### Vanadium vacancies: maximum shift of a host atom and outward shift of the neighbours

For 7 vanadium vacancies we computed the maximum shift of a host atom and outward shift of the neighbours at the MACE-MPA-0 level in MACE 0.3.16. The results are given in the following table.

\begin{tabular}{lrrrr}
\hline
crystal & crystal structure & defect & max. shift of a host atom (Å) & mean outward shift of neighbours (Å) \\
\hline
VInC2 & P3m1 & V vacancy, cell of 35 atoms & 1.42 & 0.61 \\
MgV2O6 & C2/m & V vacancy, cell of 26 atoms & 1.11 & -0.09 \\
HfTiV2O8 & Cm & V vacancy (5-fold site), cell of 35 atoms & 0.29 & 0.19 \\
Sr2VGaO6 & Fm-3m & V vacancy, cell of 39 atoms & 0.15 & 0.13 \\
Ta2VB6 & R-3m & V vacancy, cell of 35 atoms & 0.01 & 0.00 \\
V4C3N & Pm-3m & V vacancy (next to 4 C and 2 N), cell of 31 atoms & 0.04 & 0.03 \\
Cs2SrV4O12 & P4/mmm & V vacancy, cell of 37 atoms & 0.77 & -0.15 \\
\hline
\end{tabular}

For this set of crystals, knowing the maximum shift of a host atom tells us little about the outward shift of the neighbours. For the maximum shift of a host atom, the range runs from 0.01 Å for the V vacancy in Ta2VB6 up to 1.42 Å for the V vacancy in VInC2.